### Computed lattice parameter a, density and formation energy for crystals of space group Ima2 that contain phosphorus

We calculate lattice parameter a, density and formation energy for 11 crystals of space group Ima2 that contain phosphorus with MACE-MPA-0, running MACE, and list the results below. Unlike the other columns, the mean atomic mass is read off the formula rather than computed.

| crystal | mean atomic mass (u) | a (Å) | density (g/cm³) | formation energy (eV/atom) |
|---|---|---|---|---|
| GaInAsP | 72.6 | 8.2888 | 4.8 | -0.2863 |
| Al2PN | 24.7 | 6.9634 | 2.7 | -0.8065 |
| Ga2PN | 46.1 | 7.1334 | 4.7 | -0.2249 |
| Ga2AsP | 61.3 | 7.9508 | 4.6 | -0.3867 |
| GaAlP2 | 39.7 | 7.7882 | 3.2 | -0.5289 |
| K2MnPI | 58.2 | 6.5401 | 2.9 | -0.5742 |
| In2AsP | 83.9 | 8.5977 | 5.0 | -0.2361 |
| Al2SbP | 51.7 | 8.2097 | 3.5 | -0.3227 |
| GaTlAsP | 95.0 | 8.2563 | 6.2 | -0.0836 |
| Ga4AsP2N | 53.7 | 7.5313 | 4.7 | -0.2581 |
| Cs2SiAsP | 80.0 | 6.2920 | 3.9 | -0.4822 |

We see a general tendency for a higher formation energy to go with a higher density. Ga2PN and GaInAsP do not fit the tendency. With the higher formation energy (-0.2249 eV/atom against -0.2863 eV/atom), Ga2PN still has the lower density (4.7 g/cm³ against 4.8 g/cm³). Mean formation energy: -0.5527 eV/atom for the 3 crystals that contain aluminium, -0.3165 eV/atom for all others.